**Change in volume per atom, distance to the site's neighbours and density of states near the Fermi level of point defects in crystals that contain nitrogen**

Table below has 6 point defects in crystals that contain nitrogen. Columns: change in volume per atom, distance to the site's neighbours and density of states near the Fermi level. All values calculated with PBEsol in VASP 6.6.1.

| crystal | crystal structure | defect | change in volume (%) | mean distance to neighbours (Å) | DOS within 0.4 eV of the Fermi level (states/eV per atom) |
|---|---|---|---|---|---|
| ZrTiVN3 | P3m1 | 16.7% Cl | 10.990 | 2.677 | 0.530 |
| Zr4HfCN4 | R3m | 25% P | 9.464 | 2.616 | 0.323 |
| ZrHfTiN3 | P3m1 | 8.33% S | 4.018 | 2.426 | 0.365 |
| NbMoN2 | Imm2 | 12.5% S | 5.995 | 2.381 | 0.425 |
| MoN | P6_3mc | 4.17% Se | 2.821 | 2.371 | 0.407 |
| Ta2Nb3N5 | P-6m2 | 20% C | 1.041 | 2.214 | 0.282 |

For distance to the site's neighbours, ZrTiVN3 with 16.7% Cl is at the top with 2.677 Å and Ta2Nb3N5 with 20% C at the bottom with 2.214 Å. Most crystals here follow one pattern. The larger the distance to the site's neighbours, the larger the change in volume per atom. A few break it. ZrHfTiN3 with 8.33% S and NbMoN2 with 12.5% S go against this. Distance to the site's neighbours: 2.426 Å for ZrHfTiN3 with 8.33% S, 2.381 Å for NbMoN2 with 12.5% S. Change in volume per atom: 4.018 % for ZrHfTiN3 with 8.33% S, 5.995 % for NbMoN2 with 12.5% S. So ZrHfTiN3 with 8.33% S has the larger distance to the site's neighbours but the smaller change in volume per atom. Of these crystals, 3 contain zirconium. Their distances to the site's neighbours average 2.573 Å, against 2.322 Å for the others.